In the table, 13 crystals of space group Im-3m are listed together with their density, mean nearest-neighbour distance and formation energy, obtained from MACE-MPA-0 calculations performed in MACE. Unlike the other columns, the mean atomic mass is obtained directly from the composition.

| crystal | density (g/cm³) | mean nearest-neighbour distance (Å) | formation energy (eV/atom) | mean atomic mass (u) |
|---|---|---|---|---|
| LaSc3Al4O12 | 4.783 | 1.99 | −3.1038 | 28.68 |
| LaY3Al4O12 | 5.600 | 2.02 | −3.3675 | 35.28 |
| La3Al4BiO12 | 6.916 | 2.07 | −3.1291 | 46.28 |
| Sc4AlCu3 | 4.669 | 2.84 | −0.3085 | 49.68 |
| Fe7Ni | 7.895 | 2.49 | 0.0153 | 56.20 |
| Ti4Co7Ge6 | 7.669 | 2.47 | −0.5134 | 61.16 |
| BaSr3Hf4O12 | 7.550 | 2.25 | −3.5226 | 65.31 |
| CrGa4 | 5.988 | 2.46 | −0.0910 | 66.18 |
| Al7Pt3 | 7.631 | 2.56 | −0.7618 | 77.41 |
| NiRu7 | 11.359 | 2.63 | 0.5476 | 95.77 |
| NbIn7 | 7.638 | 3.16 | 0.1594 | 112.08 |
| TiW7 | 17.300 | 2.75 | −0.0768 | 166.84 |
| NbW7 | 17.609 | 2.76 | −0.0344 | 172.47 |

When the crystals are compared in pairs, the one with the higher mean atomic mass usually also has the higher density. A counterexample is CrGa4, whose mean atomic mass (66.18 u) is higher than that of Fe7Ni (56.20 u) but whose density (5.988 g/cm³) is lower than the value for Fe7Ni (7.895 g/cm³). The lower density of CrGa4 compared with Fe7Ni is explained by its volume per atom of 18.35 Å³, against 11.82 Å³, which outweighs its heavier atoms. A mean density of 5.920 g/cm³ is obtained for the 5 crystals that contain aluminium, compared with 10.376 g/cm³ for the others.